Calculated maximum gap near the Fermi level and distance to the site's neighbours for tin-doped crystals

Using the unnamed code with PBEsol, we obtained the maximum gap near the Fermi level and distance to the site's neighbours of 16 tin-doped crystals, listed in the table below.

| crystal | crystal structure | defect | max. gap near the Fermi level (eV) | mean distance to neighbours (Å) |
|---|---|---|---|---|
| BeAg2SiS4 | I-4 | Sn-doped, cell of 40 atoms | 1.7 | 2.4116 |
| LiNbO3 | R-3 | Sn-doped, cell of 40 atoms | 3.7 | 2.0781 |
| Zn3GaInO6 | R3m | Sn-doped, cell of 44 atoms | 0.7 | 2.1209 |
| ScZnInO4 | R3m | Sn-doped, cell of 28 atoms | 1.5 | 2.1584 |
| LuVO4 | I4_1/a | Sn-doped, cell of 24 atoms | 2.4 | 1.9580 |
| InBiC3N6 | R3c | Sn-doped, cell of 44 atoms | 1.3 | 2.3214 |
| AlAs | wurtzite | Sn-doped, cell of 48 atoms | 1.2 | 2.6694 |
| SiN2 | Pa-3 | Sn-doped, cell of 48 atoms | 4.6 | 2.0765 |
| B3Sb2P | P3m1 | Sn-doped, +1% biaxial strain in the (0001) plane, cell of 24 atoms | 0.3 | 2.2517 |
| Sc2InN3 | P-3m1 | Sn-doped, cell of 48 atoms | 0.7 | 2.2376 |
| Sc2Ge2O7 | C2/m | Sn-doped, cell of 33 atoms | 3.9 | 1.9483 |
| GaAlSb2 | I-42d | Sn-doped, cell of 32 atoms | 0.6 | 2.6341 |
| AlSb | zinc blende | Sn-doped, cell of 32 atoms | 1.0 | 2.6379 |
| MgCdSi2As4 | I-4 | Sn-doped, cell of 40 atoms | 0.6 | 2.6621 |
| YScAlInO6 | R3 | Sn-doped, cell of 40 atoms | 2.9 | 2.0667 |
| Ge | P4_32_12 | Sn-doped, cell of 48 atoms | 0.6 | 2.6341 |

Sn-doped AlAs reaches the largest distance to the site's neighbours in the table (2.6694 Å), while Sn-doped Sc2Ge2O7 has the smallest (1.9483 Å). In most pairs of crystals, the one with the larger maximum gap near the Fermi level has the smaller distance to the site's neighbours.

An exception appears between Sn-doped AlAs (maximum gap near the Fermi level 1.2 eV, distance to the site's neighbours 2.6694 Å) and Sn-doped B3Sb2P (maximum gap near the Fermi level 0.3 eV, distance to the site's neighbours 2.2517 Å). The maximum gap near the Fermi level is larger for Sn-doped AlAs, but its distance to the site's neighbours is larger. Among the 6 crystals that contain oxygen, the distance to the site's neighbours averages 2.0551 Å. Outside this group the average is 2.4536 Å.